We calculated the mean nearest-neighbour distance and work function of 16 single layers with PBE+D3(BJ), using the unnamed plane-wave code. The results are collected in the table.

<table>
<tr><th>crystal</th><th>mean nearest-neighbour distance (Å)</th><th>work function (eV)</th></tr>
<tr><td>VMoS4</td><td>2.36</td><td>5.9</td></tr>
<tr><td>VWS4</td><td>2.36</td><td>5.8</td></tr>
<tr><td>HfVS4</td><td>2.42</td><td>5.8</td></tr>
<tr><td>MnS2</td><td>2.32</td><td>5.7</td></tr>
<tr><td>NbSnS4</td><td>2.50</td><td>5.7</td></tr>
<tr><td>Hf3SnSe8</td><td>2.69</td><td>5.6</td></tr>
<tr><td>NbW2Se2S4</td><td>2.45</td><td>5.6</td></tr>
<tr><td>Ta2NiS5</td><td>2.34</td><td>5.5</td></tr>
<tr><td>VS2</td><td>2.34</td><td>5.4</td></tr>
<tr><td>In2Te3</td><td>2.93</td><td>5.3</td></tr>
<tr><td>Ni2CuI6</td><td>2.70</td><td>5.3</td></tr>
<tr><td>Hf4Te6SeS</td><td>2.74</td><td>4.7</td></tr>
<tr><td>GaTlTeS</td><td>2.60</td><td>4.6</td></tr>
<tr><td>MoTe2</td><td>2.73</td><td>4.4</td></tr>
<tr><td>AlPd5I2</td><td>2.70</td><td>4.4</td></tr>
<tr><td>WTe2</td><td>2.75</td><td>4.3</td></tr>
</table>

Crystals with a larger work function mostly had a smaller mean nearest-neighbour distance, though not in every case. The trend did not hold for NbSnS4 and VS2: NbSnS4 had the larger work function (5.7 eV, against 5.4 eV for VS2), but its mean nearest-neighbour distance, 2.50 Å, was larger than that of VS2, 2.34 Å. The mean work function was 4.7 eV among the 5 crystals that contain tellurium and 5.5 eV among the rest. The work function was largest for VMoS4 (5.9 eV) and smallest for WTe2 (4.3 eV).